### Crystals that contain antimony: volume per atom and density

Calculated volume per atom and density of 7 crystals that contain antimony (PBEsol, VASP). Unlike the other columns, the mean atomic mass is taken from the formula.

```
crystal             volume per atom (Å³)  mean atomic mass (u)  density (g/cm³)
BaCdSb2 (I4/mmm)                    30.7                 123.3            6.677
ZnSb2O6 (P4_2/mnm)                  11.4                  45.0            6.532
Al6SbAs5 (P31m)                     23.9                  54.9            3.815
In4SbAs2P (Pmm2)                    29.0                  95.2            5.457
AlIn3Sb4 (Cm)                       33.2                 107.3            5.367
Al2In4Sb5N (P3m1)                   29.5                  94.7            5.327
Al2In3Sb5 (R3m)                     32.4                 100.7            5.154
```

At 33.2 Å³, the volume per atom of AlIn3Sb4 is the largest volume per atom in the table. At 11.4 Å³, that of ZnSb2O6 is the smallest volume per atom. Crystals with a larger volume per atom mostly have a higher mean atomic mass. Compared with BaCdSb2, AlIn3Sb4 has the larger volume per atom (33.2 Å³ against 30.7 Å³), yet its mean atomic mass of 107.3 u is lower than the 123.3 u of BaCdSb2.